The table below lists the volume per atom and density of 10 crystals of space group P6_3mc, calculated with SevenNet-0+D3(BJ) in SevenNet. Unlike the other columns, the mean atomic mass came directly from the composition.

```
crystal  volume per atom (Å³)  mean atomic mass (u)  density (g/cm³)
ZnS                      19.5                 48.72             4.14
GaSe                     24.8                 74.35             4.98
MgZn2O3                  12.1                 33.84             4.65
GaS                      21.5                 50.89             3.93
HgS                      26.0                116.33             7.42
CdS                      25.3                 72.23             4.74
HfGeO4                   25.5                 52.52             3.42
GaInTe2                  32.8                109.94             5.57
CdI2                     35.6                122.07             5.69
BiTeCl                   32.5                124.01             6.34
```

As a rule, where the density was higher, the mean atomic mass was higher too. Against the tendency, MgZn2O3 shows a higher density than HfGeO4 (4.65 g/cm³ vs. 3.42 g/cm³), while its mean atomic mass is lower (33.84 u vs. 52.52 u).

The lower density of HfGeO4 compared with MgZn2O3 came from its volume per atom of 25.5 Å³, against 12.1 Å³. Density equals mean atomic mass divided by volume per atom, so the larger volume outweighed the heavier atoms of HfGeO4. A pair with almost equal density but distinct mean atomic mass was MgZn2O3 and CdS: 4.65 g/cm³ and 4.74 g/cm³, against 33.84 u and 72.23 u. The highest density in the table belonged to HgS, at 7.42 g/cm³, and the lowest to HfGeO4, at 3.42 g/cm³. Down the series ZnS 4.14 g/cm³, CdS 4.74 g/cm³, HgS 7.42 g/cm³, only one element changed, and the density went up with each step.